For this report I calculated the minimum direct gaps of 6 crystals of space group Ima2, using PBE in GPAW 26.7.0, and the results are gathered in the table below. The geometries come from an earlier relaxation with PBEsol. The mean atomic mass in the table is not a calculated result, as it follows directly from the chemical formula.

| crystal | minimum direct gap (eV) | mean atomic mass (u) |
|---|---|---|
| Al3GaSbAs3 | 0.6 | 62.1 |
| Al3InSbAs3 | 0.6 | 67.8 |
| Se2C | 1.4 | 56.7 |
| GaBSeO2 | 1.7 | 38.3 |
| GaBSO2 | 2.3 | 28.9 |
| CO2 | 7.2 | 14.7 |

The 3 crystals that contain oxygen have a mean minimum direct gap of 3.7 eV, whereas the others have a mean of 0.9 eV. There is a general tendency for the mean atomic mass to be lower where the minimum direct gap is larger.